This table covers 20 point defects in crystals that contain gallium. Its columns show the change in volume per atom and distance to the site's neighbours. Each value is the result of a calculation with PBE, done in Quantum ESPRESSO.

| crystal | crystal structure | defect | change in volume (%) | mean distance to neighbours (Å) |
|---|---|---|---|---|
| Ga5InN6 | P3m1 | 6.67% Si | -0.287 | 1.806 |
| Al3GaO6 | R3 | 16.7% Si | 1.652 | 1.833 |
| YAlGa4N6 | P3m1 | 16.7% C | 1.729 | 2.037 |
| GaIn3N4 | P-43m | Zn-doped, cell of 32 atoms | 0.335 | 2.076 |
| AlGaAsN | P3m1 | 25% Mg | 1.558 | 2.104 |
| ScAlGa2O6 | R3 | Hf-doped, cell of 40 atoms | 2.155 | 2.104 |
| Ga3As2P | P3m1 | N-doped, cell of 24 atoms | -3.762 | 2.111 |
| AlGa3O6 | Cm | 16.7% Sn | 6.209 | 2.157 |
| GaIn2N3 | P3m1 | 25% Pb | 3.835 | 2.294 |
| Ga4AsPN2 | P3m1 | 6.25% Cd | 1.006 | 2.311 |
| Li2GaPTe | P4/mmm | 25% Si | -0.932 | 2.416 |
| GaBP2 | P-4m2 | 25% Cd | 2.163 | 2.418 |
| GaAs | wurtzite | 25% Fe | -2.733 | 2.432 |
| Ga2AsN | P3m1 | 25% Ge | -0.837 | 2.455 |
| GaIn5As4P2 | Cm | Zn-doped, cell of 24 atoms | -2.551 | 2.455 |
| GaInCu2O4 | Pnnm | 6.25% Cl | 3.774 | 2.554 |
| GaInAsP | P3m1 | 25% Hg | -0.799 | 2.588 |
| GaSb | zinc blende | 25% Cd | 3.771 | 2.788 |
| GaMo6As | Pm-3 | Sn-doped, cell of 32 atoms | 1.294 | 2.836 |
| GaIn4Sb5 | R3m | 20% Te | 3.878 | 2.976 |

Does the change in volume per atom follow the distance to the site's neighbours here? Not in any clear way. At the top for change in volume per atom stands AlGa3O6 with 16.7% Sn, with 6.209 %. At the bottom stands N-doped Ga3As2P, with -3.762 %. The 8 crystals that contain arsenic have a mean change in volume per atom of -0.853 %. The others average 2.357 %.